**Table of density of states near the Fermi level and maximum atomic spin moment for point defects in crystals that contain platinum**

Listed are 12 point defects in crystals that contain platinum with their density of states near the Fermi level and maximum atomic spin moment, all computed at the PBE level in SIESTA. All calculations use structures relaxed earlier with PBEsol.

```
crystal,crystal structure,defect,DOS within 0.4 eV of the Fermi level (states/eV per atom),max. spin moment of an atom (μB)
CoCuPt2,Pmmm,25% Pd,0.932,1.97
FeNiPt,P3m1,25% Cu,0.902,2.82
PtRhRu2,P3m1,25% Co,1.240,1.63
CoNiPt,P3m1,25% Cu,1.099,1.84
Fe5Co4Pt,P4/mmm,25% Ni,0.823,2.91
FeCoNiPt,Pmmm,"Ag-doped, cell of 32 atoms",0.750,2.99
Co2Pt3Ir,P-3m1,8.33% Pd,1.206,1.88
FeNiPdPt,Pmmm,25% Ga,0.790,3.12
Mn3Pt2Mo3,P-6m2,25% Ga,0.859,1.72
Mn2Pt2SnSb,R3m,25% Cr,0.500,3.92
Co3Ni3Pt2,Pmmm,16.7% Pd,1.186,1.86
MnCoNi3Pt3,P4mm,16.7% Fe,1.037,3.52
```

Crystals with a larger maximum atomic spin moment mostly have a lower density of states near the Fermi level. Co2Pt3Ir with 8.33% Pd and Mn3Pt2Mo3 with 25% Ga run against the tendency. Co2Pt3Ir with 8.33% Pd has the larger maximum atomic spin moment, 1.88 μB against 1.72 μB, yet the higher density of states near the Fermi level, 1.206 states/eV per atom against 0.859 states/eV per atom. Of these crystals, Mn2Pt2SnSb with 25% Cr has the largest maximum atomic spin moment, at 3.92 μB, and PtRhRu2 with 25% Co the smallest maximum atomic spin moment, at 1.63 μB.